For 12 crystals that contain boron, the density of states near the Fermi level, mean nearest-neighbour distance and Fermi velocity listed in the table are results of calculations carried out with GPAW 26.7.0 at the PBE level.

| crystal | structure | DOS within 0.2 eV of the Fermi level (states/eV per atom) | mean nearest-neighbour distance (Å) | mean Fermi velocity (×10⁵ m/s) |
|---|---|---|---|---|
| BSb | CsCl type | 0.48 | 2.766 | 13.6 |
| HfB | rock salt | 0.56 | 2.422 | 6.7 |
| BAs | rock salt | 0.39 | 2.307 | 12.4 |
| NbSi2B | R3m | 0.42 | 2.302 | 5.3 |
| TaB | rock salt | 0.19 | 2.300 | 6.1 |
| HfVB2 | P4/mmm | 0.40 | 2.287 | 5.9 |
| BSbP2 | P-4m2 | 0.33 | 2.209 | 7.7 |
| V2BC | P4/mmm | 0.46 | 2.106 | 3.7 |
| NbMnB2 | Amm2 | 0.55 | 2.048 | 2.9 |
| VWB2 | Pmm2 | 0.59 | 2.013 | 3.9 |
| MnBC | P-6m2 | 0.32 | 1.885 | 4.7 |
| B2SbN | P3m1 | 0.24 | 1.792 | 4.1 |

Within this table, the mean nearest-neighbour distance and the density of states near the Fermi level show no clear relation to each other. The comparison of TaB and HfVB2 is instructive: their mean nearest-neighbour distances, 2.300 Å and 2.287 Å, nearly coincide, yet their densities of states near the Fermi level of 0.19 states/eV per atom and 0.40 states/eV per atom are clearly apart.